## Table of surface energy and work function for films with (001) faces

Calculated values of surface energy and work function for 11 films with (001) faces follow. Method: PBE. Program: CP2K 2026.2.

| crystal | crystal structure | film | surface energy (J/m²) | work function (eV) |
|---|---|---|---|---|
| Ti3Sn(001) | Cmcm | 7.1 Å | 1.60 | 4.34 |
| Al3Ni2Cu2(001) | C2/m | 17.6 Å | 1.74 | 4.47 |
| Sn(001) | I4_1/amd | 8.9 Å | 0.46 | 4.20 |
| Ni2Mo(001) | Immm | 3.8 Å | 2.63 | 4.97 |
| NbB(001) | Cmcm | 9.5 Å | 3.19 | 3.50 |
| Ti2N(001) | I4_1/amd | 6.6 Å | 1.92 | 3.42 |
| ZrSi2(001) | Cmcm | 9.2 Å | 1.55 | 4.50 |
| ZrNi(001) | Cmcm | 8.0 Å | 1.88 | 4.00 |
| RuSi(001) | P2_13 | 11.8 Å | 2.14 | 4.83 |
| ZrN(001) | rock salt | 11.5 Å | 1.40 | 2.35 |
| NbC(001) | rock salt | 13.4 Å | 1.36 | 3.93 |

In this table, the work function does not follow the surface energy in any clear way. The surface energy ranges from 0.46 J/m² for Sn(001) to 3.19 J/m² for NbB(001).